### Computed defect formation energy and maximum shift of a host atom for oxygen interstitials

The table that follows gathers 14 oxygen interstitials together with their defect formation energy and maximum shift of a host atom. The values are not measured but calculated, with MACE-MPA-0 as implemented in MACE 0.3.16.

\begin{tabular}{lrrrr}
\hline
crystal & crystal structure & defect & defect formation energy (eV) & max. shift of a host atom (Å) \\
\hline
Ru & fcc & O interstitial, cell of 28 atoms & 0.509 & 0.16 \\
Sn & diamond & O interstitial, cell of 33 atoms & -1.506 & 0.38 \\
Sc4InN5 & R-3m & O interstitial, cell of 31 atoms & 0.249 & 0.66 \\
Ag & fcc & O interstitial, cell of 28 atoms & 0.276 & 0.17 \\
AlIn3O6 & R3 & O interstitial, cell of 41 atoms & 1.818 & 0.89 \\
YbMg2Bi2 & P-3m1 & O interstitial, −1.2\% biaxial strain in the (0001) plane, cell of 31 atoms & -2.861 & 0.77 \\
AlIn5Sb6 & Pmm2 & O interstitial, cell of 25 atoms & -2.064 & 0.61 \\
Si & I4\_1/amd & O interstitial, +1\% biaxial strain in the (001) plane, cell of 33 atoms & -2.451 & 0.43 \\
ZrTiN2 & R-3m & O interstitial, cell of 29 atoms & 0.196 & 0.29 \\
Al3InO6 & R3 & O interstitial, cell of 41 atoms & 2.608 & 0.71 \\
BaTiO3 & Amm2 & O interstitial, +2.4\% biaxial strain in the (001) plane, cell of 31 atoms & 2.076 & 0.59 \\
Mg2Cd2SeS3 & Cmmm & O interstitial, −1\% biaxial strain in the (010) plane, cell of 33 atoms & -0.960 & 0.67 \\
InAg3 & Cu3Au type & O interstitial, cell of 33 atoms & -0.659 & 0.26 \\
SnO2 & P4\_2/mnm & O interstitial, +3\% biaxial strain in the (001) plane, cell of 25 atoms & 2.154 & 0.73 \\
\hline
\end{tabular}

Of the crystals in the table, the O interstitial in AlIn3O6 has the largest maximum shift of a host atom, 0.89 Å, and the O interstitial in Ru the smallest, 0.16 Å. I can see no clear relation between maximum shift of a host atom and defect formation energy in this table. I have separated the 4 crystals that contain oxygen from the rest. Their mean maximum shift of a host atom is 0.73 Å, against 0.44 Å for the others.